## Drude plasma energy, lattice parameter a and product of resistivity and mean free path across crystals of space group P4/nmm that contain nitrogen

The table below collects the Drude plasma energy, lattice parameter a and product of resistivity and mean free path for 10 crystals of space group P4/nmm that contain nitrogen, computed with PBEsol in the unnamed code. Mean atomic mass is different: there is no calculation behind it, just the chemical formula.

| crystal | Drude plasma energy (eV) | a (Å) | mean atomic mass (u) | resistivity × mean free path (×10⁻¹⁶ Ω m²) |
|---|---|---|---|---|
| ZrWN | 4.1 | 2.9968 | 96.4 | 9.8 |
| CaGaN | 4.2 | 3.5311 | 41.3 | 24.7 |
| ZrRuN | 4.6 | 3.0022 | 68.8 | 9.9 |
| ZrTiN | 4.8 | 2.9891 | 51.0 | 8.9 |
| HfNbN | 4.8 | 3.2609 | 95.1 | 12.3 |
| ZrTaN | 5.3 | 3.3015 | 95.4 | 11.1 |
| TaRuN | 5.3 | 2.9970 | 98.7 | 8.8 |
| HfTaN | 5.4 | 3.0850 | 124.5 | 11.7 |
| TaNbN | 5.4 | 3.1195 | 96.0 | 9.2 |
| RuWN | 5.9 | 2.8014 | 99.6 | 7.3 |

Broadly, crystals with a larger product of resistivity and mean free path also have a larger lattice parameter a, though not every pair follows this. One exception is ZrRuN against TaNbN: ZrRuN has the larger product of resistivity and mean free path (9.9 ×10⁻¹⁶ Ω m² against 9.2 ×10⁻¹⁶ Ω m²), yet its lattice parameter a is smaller, 3.0022 Å against 3.1195 Å. Of all the crystals here, CaGaN gives the largest product of resistivity and mean free path, 24.7 ×10⁻¹⁶ Ω m², and RuWN the smallest product of resistivity and mean free path, 7.3 ×10⁻¹⁶ Ω m².